Below are the formation energy and lattice parameter a of 11 crystals of space group Cmm2 that contain sulfur, all calculated with PET-OMat-S in UPET 0.3.1.

```json
[
  {"crystal": "Zn6Cd2Te2SeS5", "formation energy (eV/atom)": -0.64, "a (Å)": 8.174},
  {"crystal": "ZrSnSe2S2", "formation energy (eV/atom)": -0.75, "a (Å)": 8.841},
  {"crystal": "FeCu3Se2S2", "formation energy (eV/atom)": -0.24, "a (Å)": 7.538},
  {"crystal": "TaAg3Te2S2", "formation energy (eV/atom)": -0.40, "a (Å)": 8.496},
  {"crystal": "Zn3CdSe2S2", "formation energy (eV/atom)": -0.71, "a (Å)": 8.057},
  {"crystal": "ZnCd3Se2S2", "formation energy (eV/atom)": -0.65, "a (Å)": 8.386},
  {"crystal": "TaCu3Se2S2", "formation energy (eV/atom)": -0.58, "a (Å)": 7.792},
  {"crystal": "Zn3CdTeSe2S", "formation energy (eV/atom)": -0.62, "a (Å)": 8.322},
  {"crystal": "Cu8Te3SeS4", "formation energy (eV/atom)": 0.13, "a (Å)": 6.181},
  {"crystal": "VCu3Se2S2", "formation energy (eV/atom)": -0.56, "a (Å)": 7.630},
  {"crystal": "In8Te6SeS", "formation energy (eV/atom)": -0.34, "a (Å)": 7.145}
]
```

The largest lattice parameter a belongs to ZrSnSe2S2 (8.841 Å), while Cu8Te3SeS4 has the smallest (6.181 Å). Broadly speaking, a crystal with a higher formation energy has a smaller lattice parameter a, but the pattern is not strict. TaAg3Te2S2 and Zn3CdSe2S2 go the other way. The formation energy is -0.40 eV/atom for TaAg3Te2S2 and -0.71 eV/atom for Zn3CdSe2S2, so higher for TaAg3Te2S2, but the lattice parameter a of TaAg3Te2S2 is larger, 8.496 Å against 8.057 Å.